This table collects calculated minimum direct gaps for 8 crystals that contain selenium. The method throughout is PBEsol, and the program is SIESTA 5.4.2. Before these calculations, the structures had been relaxed with another method, r2SCAN+D3(BJ). The mean atomic mass needs no calculation of this kind, since it is fixed by the formula of each crystal.

| crystal | structure | mean atomic mass (u) | minimum direct gap (eV) |
|---|---|---|---|
| W4Te3Se5 | Pm | 126.1 | 1.041 |
| WMoTe2Se2 | P3m1 | 115.5 | 1.137 |
| Mo4Te3Se5 | Pm | 96.8 | 0.991 |
| WMoSe2S2 | P-3m1 | 83.6 | 1.354 |
| ZrSnSe3S | P3m1 | 79.8 | 1.025 |
| Zr3Se2S4 | P-1 | 62.2 | 1.104 |
| TiSn3SeS7 | Cm | 58.9 | 0.335 |
| Mo4SeS7 | Cm | 57.3 | 1.437 |

Of the crystals listed, Mo4SeS7 has the largest minimum direct gap, at 1.437 eV, and TiSn3SeS7 has the smallest minimum direct gap, at 0.335 eV. The minimum direct gap does not follow the mean atomic mass in any clear way across the crystals listed.

These results do not tell us whether every crystal here can be made. A few of them exist only on paper.